## Table of Fermi velocity and density of states near the Fermi level for crystals that contain niobium

For 9 crystals that contain niobium, the Fermi velocity and density of states near the Fermi level were calculated with PBEsol in Quantum ESPRESSO. The results are listed in the table below. The structures used here come from an earlier relaxation with r2SCAN. The mean atomic masses are determined by the formulas, not by the calculations.

| crystal | mean Fermi velocity (×10⁵ m/s) | DOS within 0.2 eV of the Fermi level (states/eV per atom) | mean atomic mass (u) |
|---|---|---|---|
| NbW2Mo (Pm) | 7.5 | 0.4 | 139.13 |
| NbCu (R-3m) | 5.3 | 0.9 | 78.23 |
| NbWC2 (Pmm2) | 3.6 | 0.6 | 75.19 |
| HfNbCN (P4/mmm) | 8.2 | 0.4 | 74.35 |
| Nb2GeC (R-3m) | 4.8 | 0.6 | 67.61 |
| Nb2SiC (R-3m) | 4.5 | 0.6 | 56.48 |
| NbMoCN (P4/mmm) | 6.1 | 0.6 | 53.72 |
| ZrNbCN (P4/mmm) | 7.8 | 0.4 | 52.54 |
| TiNbCN (P4/mmm) | 7.4 | 0.4 | 41.70 |

There is a general tendency for the Fermi velocity to be lower where the density of states near the Fermi level is higher. NbCu and NbWC2 run against this tendency. Although the density of states near the Fermi level of NbCu is higher, 0.9 states/eV per atom as against 0.6 states/eV per atom, its Fermi velocity (5.3 ×10⁵ m/s) is higher than that of NbWC2 (3.6 ×10⁵ m/s). Among the 4 crystals that contain nitrogen, the Fermi velocity averages 7.4 ×10⁵ m/s, and among the others it averages 5.1 ×10⁵ m/s.